Below are 12 crystals that contain palladium. Their density and mean nearest-neighbour distance were computed at the PET-OMat-S level with UPET. One column is not a calculated result. The mean atomic mass follows from the formula of each crystal.

| crystal | structure | density (g/cm³) | mean nearest-neighbour distance (Å) | mean atomic mass (u) |
|---|---|---|---|---|
| Ni4CuPdSn2 | R-3m | 9.706 | 2.552 | 80.3 |
| ZrInAuPd | P4mm | 10.679 | 2.904 | 127.4 |
| NiPdPt2Ir4Si8 | Cm | 11.071 | 2.402 | 96.8 |
| Cu2Au3Pd2Si3 | P2/m | 10.674 | 2.484 | 101.5 |
| ZnPdO2 | R-3m | 7.067 | 1.969 | 50.9 |
| Mn3Ni7PdPt | Pmmm | 9.973 | 2.527 | 73.1 |
| BaPd2SbN | P4mm | 7.483 | 2.557 | 97.2 |
| PdRuSi2 | Pmn2_1 | 7.711 | 2.427 | 65.9 |
| Cu7Pd | Fm-3m | 9.275 | 2.594 | 68.9 |
| CoPd3N | P4/mmm | 9.963 | 2.134 | 78.4 |
| AuPdBi8 | C222 | 11.119 | 2.974 | 197.5 |
| Mn3Pd3AsP2 | P-6 | 7.787 | 2.443 | 69.0 |

Look at the column for the density. Its largest entry, 11.119 g/cm³, is that of AuPdBi8. Its smallest entry, 7.067 g/cm³, is that of ZnPdO2. The density and the mean atomic mass go roughly hand in hand here. A higher density generally comes with a higher mean atomic mass. An example against the trend is Mn3Ni7PdPt compared with BaPd2SbN. With 9.973 g/cm³ against 7.483 g/cm³, Mn3Ni7PdPt has the higher density. Its mean atomic mass, however, is lower: 73.1 u against 97.2 u. The atoms of BaPd2SbN are heavier than those of Mn3Ni7PdPt. Even so, BaPd2SbN is less dense. Its atoms take up more room, 21.6 Å³ per atom against 12.2 Å³. Density is mean atomic mass divided by volume per atom, and here the volume wins. Next, compare NiPdPt2Ir4Si8 with Cu2Au3Pd2Si3. This comparison also goes against the tendency. The density is 11.071 g/cm³ for NiPdPt2Ir4Si8 and 10.674 g/cm³ for Cu2Au3Pd2Si3, so the density of NiPdPt2Ir4Si8 is higher. The mean atomic mass is 96.8 u for NiPdPt2Ir4Si8 and 101.5 u for Cu2Au3Pd2Si3. Thus the mean atomic mass of NiPdPt2Ir4Si8 is lower than that of Cu2Au3Pd2Si3. Here Cu2Au3Pd2Si3 has heavier atoms than NiPdPt2Ir4Si8. One might therefore expect Cu2Au3Pd2Si3 to be denser. But its atoms occupy 15.8 Å³ each, against 14.5 Å³ for NiPdPt2Ir4Si8. The extra volume more than offsets the extra mass.